## Change in volume per atom and distance to the site's neighbours of tin-doped crystals

The change in volume per atom and distance to the site's neighbours of 10 tin-doped crystals were computed at the PET-OMat-S level with UPET. The table below collects the results.

| crystal | crystal structure | defect | change in volume (%) | mean distance to neighbours (Å) |
|---|---|---|---|---|
| Cd | hcp | Sn-doped, +2% biaxial strain in the (0001) plane, cell of 36 atoms | 1.053 | 3.23 |
| InAuSb2 | R3m | Sn-doped, cell of 28 atoms | 0.201 | 2.86 |
| In3SbAsP | Imm2 | Sn-doped, cell of 30 atoms | 0.076 | 2.81 |
| Ga4In3P7 | Cm | Sn-doped, cell of 28 atoms | 0.266 | 2.55 |
| Sc3InN4 | I4/mmm | Sn-doped, cell of 32 atoms | -0.348 | 2.26 |
| ZrTiN2 | R-3m | Sn-doped, cell of 28 atoms | 2.309 | 2.20 |
| Li2TaNbO6 | R3 | Sn-doped, cell of 40 atoms | 1.787 | 2.10 |
| ScAlInN3 | Cc | Sn-doped, cell of 36 atoms | 2.239 | 2.07 |
| SrTiO3 | I4/mcm | Sn-doped, cell of 40 atoms | 1.578 | 2.06 |
| AlAsN2O | Cc | Sn-doped, cell of 30 atoms | 3.104 | 2.03 |

The largest change in volume per atom was found for Sn-doped AlAsN2O, at 3.104 %. The smallest change in volume per atom belonged to Sn-doped Sc3InN4, at -0.348 %. Distance to the site's neighbours and change in volume per atom tended to move in opposite directions: where the distance to the site's neighbours was larger, the change in volume per atom was mostly smaller. Sn-doped Cd was an exception when compared with Sn-doped Sc3InN4. Its distance to the site's neighbours was larger, 3.23 Å against 2.26 Å, and yet its change in volume per atom was larger, 1.053 % against -0.348 %.